Listed here are 13 crystals that contain silicon together with their bulk modulus, formation energy and volume per atom, as calculated in the unnamed code at the rVV10 level. Mean atomic masses are taken from the chemical formula rather than from the calculations.

| crystal | bulk modulus (GPa) | formation energy (eV/atom) | mean atomic mass (u) | volume per atom (Å³) |
|---|---|---|---|---|
| Co3IrSi4 (R3) | 216 | −0.459 | 60 | 11.783 |
| CaAlSiH (P3m1) | 54 | −0.418 | 24 | 17.608 |
| SrAlSiH (P3m1) | 52 | −0.470 | 36 | 19.324 |
| SiP (C2/m) | 37 | −0.144 | 30 | 20.941 |
| PdSiS3 (C2/m) | 30 | −0.625 | 46 | 21.212 |
| Si4Se7S (P3m1) | 40 | −0.272 | 58 | 21.899 |
| SiGeS4 (I4_1/a) | 36 | −0.561 | 38 | 22.017 |
| SiGe3S8 (I-42m) | 35 | −0.484 | 42 | 22.380 |
| ZnSiSe3 (R-3) | 43 | −0.314 | 66 | 22.460 |
| ZnGa2SiAs4 (I-42m) | 62 | −0.248 | 67 | 23.315 |
| ScSiSe3 (R-3) | 33 | −1.021 | 62 | 24.841 |
| SiSnTe (P4/nmm) | 37 | 0.221 | 91 | 26.581 |
| ScSiTe3 (P-31m) | 28 | −0.643 | 91 | 31.123 |

Where the volume per atom is larger, the mean atomic mass is usually higher too, although the relation is not strict. The tendency does not hold for SiGeS4 and Co3IrSi4. Although SiGeS4 has a larger volume per atom (22.017 Å³, against 11.783 Å³ for Co3IrSi4), its mean atomic mass of 38 u is lower than the 60 u of Co3IrSi4. Comparing SiGe3S8 with Si4Se7S gives a further exception. Although the volume per atom is larger for SiGe3S8 (22.380 Å³) than for Si4Se7S (21.899 Å³), the mean atomic mass of SiGe3S8 (42 u) is lower than that of Si4Se7S (58 u). In terms of volume per atom, ScSiTe3 comes top with 31.123 Å³ and Co3IrSi4 bottom with 11.783 Å³.